I ran PBEsol calculations in ABINIT on 9 crystals that contain tin to get their net spin moment per atom and formation energy. The table gives the results. The column with mean atomic mass is taken from the formula, not from any calculation.

```
crystal   structure  net moment per atom (μB)  mean atomic mass (u)  formation energy (eV/atom)
VSi5SnC5         Cm                      0.04                  30.8                        0.20
VSnS4          Cmmm                      0.17                  49.6                       -0.48
VGe2Sn        P-4m2                      0.22                  78.7                        0.56
Fe4Si3Sn         R3                      0.50                  53.3                       -0.32
VSiSnC         P3m1                      0.77                  52.4                        0.74
MnNi2Sn     Heusler                      0.99                  72.8                       -0.17
MnAg2Sn     Heusler                      1.03                  97.3                        0.17
MnRh2Sn     Heusler                      1.17                  94.9                       -0.40
Fe3Sn         Fm-3m                      1.54                  71.6                        0.06
```

In this set the net spin moment per atom is smallest for VSi5SnC5 (0.04 μB) and largest for Fe3Sn (1.54 μB). On the whole, the mean atomic mass is higher where the net spin moment per atom is larger. An exception I find is VSiSnC, whose net spin moment per atom (0.77 μB) is larger than that of VGe2Sn (0.22 μB) while its mean atomic mass (52.4 u) is lower than that of VGe2Sn (78.7 u). I see the same kind of exception for Fe3Sn and MnAg2Sn. With 1.54 μB, Fe3Sn has a larger net spin moment per atom than MnAg2Sn with 1.03 μB, but its mean atomic mass of 71.6 u is lower than the 97.3 u of MnAg2Sn. I get a mean net spin moment per atom of 0.30 μB for the 4 crystals that contain vanadium and 1.05 μB for the remaining ones.